Calculated band gaps of crystals of space group C2/m

The table below gives the calculated band gaps of 13 crystals of space group C2/m, obtained with LDA in GPAW 26.7.0. All structures were relaxed with PBEsol before these calculations. The mean atomic mass is not a calculated result but follows from the formula.

```
crystal       mean atomic mass (u)  band gap (eV)
Ba2LaNbO6                       60            3.1
Zn2Al2GaInO8                    36            2.5
Zr2TaWC4                        74            0.0
Ba2TaBiO6                       76            2.3
Ca2TaBiO6                       57            2.2
Sr2TaBiO6                       66            2.2
CoNi2Sn2S2                      68            0.0
ScInCu2O4                       44            1.2
Lu2Si2O7                        47            4.5
Ta4Co7Cu                       100            0.0
SiSnPb                         118            0.0
TiO2                            27            2.8
SiGeSn                          73            0.0
```

Splitting the table, the 8 crystals that contain oxygen give a mean band gap of 2.6 eV, the remainder 0.0 eV. In most cases a crystal with a higher mean atomic mass has a smaller band gap. Compare Ba2LaNbO6 and ScInCu2O4: 60 u against 44 u for the mean atomic mass, but 3.1 eV against 1.2 eV for the band gap, so the band gap of Ba2LaNbO6 is larger despite its higher mean atomic mass.